Here we look at 12 crystals of space group Ccce. Their lattice parameter b, lattice parameter a, formation energy and density of states near the Fermi level, as listed below, are results of calculations with r2SCAN, performed in VASP.

| crystal | b (Å) | a (Å) | formation energy (eV/atom) | DOS within 0.2 eV of the Fermi level (states/eV per atom) |
|---|---|---|---|---|
| Ag4Au | 12.948 | 5.527 | 0.16 | 0.241 |
| Cd4Pt | 12.296 | 6.224 | −0.09 | 0.392 |
| PtPb4 | 12.247 | 6.755 | −0.18 | 0.392 |
| PdSb4 | 12.078 | 6.357 | −0.01 | 0.597 |
| In4Au | 12.068 | 6.429 | −0.16 | 0.375 |
| AuSn4 | 11.889 | 6.581 | 0.01 | 0.395 |
| PdSn4 | 11.572 | 6.458 | −0.17 | 0.322 |
| NiSn4 | 11.531 | 6.267 | −0.02 | 0.379 |
| Mg4Pd | 11.359 | 6.200 | −0.16 | 0.374 |
| AuGe4 | 10.757 | 6.003 | 0.27 | 0.372 |
| PtGe4 | 10.266 | 5.899 | −0.05 | 0.184 |
| PtSi4 | 9.906 | 5.551 | −0.08 | 0.078 |

There is a general tendency for the density of states near the Fermi level to be higher where the lattice parameter a is larger. The trend does not hold for PdSn4 and Cd4Pt. Although the lattice parameter a of PdSn4 is larger (6.458 Å compared with 6.224 Å), its density of states near the Fermi level of 0.322 states/eV per atom is lower than the 0.392 states/eV per atom of Cd4Pt. Of the crystals in the table, 3 contain tin. Their mean lattice parameter a is 6.435 Å, whereas the remaining crystals have a mean of 6.105 Å.